Calculated minimum direct gaps for crystals of space group Immm

Below, the minimum direct gaps of 12 crystals of space group Immm are shown. These values were obtained from PBE calculations in VASP 6.6.1. The column of mean atomic mass comes from the formula, not from the calculations.

```
crystal	mean atomic mass (u)	minimum direct gap (eV)
Ca2Zn3O5	35.6	1.414
KNa2Cl3	31.9	4.864
Al2InN3	35.1	2.395
Y2TaNbO8	48.3	2.381
Ca2ZnO3	32.3	2.836
Lu2YN3	80.1	0.702
Mg2ZnO3	27.0	3.292
Mg2CdO3	34.8	2.285
TaNbO5	50.6	2.033
Sc2BN3	23.8	1.223
Al2BN3	17.8	3.447
Mg2HgO3	49.5	1.129
```

The mean atomic mass and the minimum direct gap tend to move in opposite directions. A higher mean atomic mass is mostly found with a smaller minimum direct gap. One exception is Al2InN3 compared with Sc2BN3: Al2InN3 has the higher mean atomic mass of the two (35.1 u against 23.8 u), yet its minimum direct gap is larger (2.395 eV against 1.223 eV). Of all entries, the minimum direct gap of KNa2Cl3 is largest (4.864 eV). That of Lu2YN3 is smallest (0.702 eV). KNa2Cl3 and Ca2ZnO3 have nearly the same mean atomic mass: 31.9 u and 32.3 u. Their minimum direct gap differs clearly, 4.864 eV against 2.836 eV. Consider Mg2ZnO3 3.292 eV, Mg2CdO3 2.285 eV, Mg2HgO3 1.129 eV. One element is replaced by the next one down its group. The minimum direct gap falls every time.